**Calculated lattice parameter a, formation energy and band gap of crystals of space group F-43m that contain oxygen**

Each row of the table below is one of 12 crystals of space group F-43m that contain oxygen. The columns give the lattice parameter a, formation energy and band gap, which we calculated with PBEsol in VASP.

| crystal | a (Å) | formation energy (eV/atom) | band gap (eV) |
|---|---|---|---|
| KLaTiNbO6 | 7.893 | -3.0105 | 0.000 |
| BaMnWSiO6 | 7.926 | -1.8092 | 0.000 |
| NaLaTiTaO6 | 7.858 | -3.0253 | 0.000 |
| SrLaAgTeO6 | 8.250 | -1.8709 | 0.000 |
| AlGaRu4O8 | 8.393 | -1.1445 | 0.000 |
| BaSrHfVO6 | 7.983 | -3.1508 | 0.000 |
| TiNi4GeO8 | 8.235 | -1.4444 | 0.479 |
| HfZn4SnO8 | 8.649 | -1.8708 | 0.978 |
| ZnIn4CdO8 | 9.078 | -1.5547 | 1.059 |
| GeSnO4 | 8.390 | -1.4123 | 2.038 |
| SrTaSbO6 | 7.876 | -2.4613 | 2.896 |
| SrCaZrSnO6 | 8.157 | -2.8003 | 3.885 |

Of all the crystals, ZnIn4CdO8 had the largest lattice parameter a (9.078 Å), while NaLaTiTaO6 had the smallest (7.858 Å). When we sorted the crystals by lattice parameter a, the formation energy mostly rose along with it: where the lattice parameter a was larger, the formation energy was usually higher too. Not all crystals followed this. Compared with SrTaSbO6, BaSrHfVO6 had a larger lattice parameter a, 7.983 Å against 7.876 Å, and still a lower formation energy, -3.1508 eV/atom against -2.4613 eV/atom. Two crystals with nearly equal lattice parameter a were KLaTiNbO6 and BaMnWSiO6 (7.893 Å and 7.926 Å). Even so, the formation energy of KLaTiNbO6 was -3.0105 eV/atom and that of BaMnWSiO6 was -1.8092 eV/atom.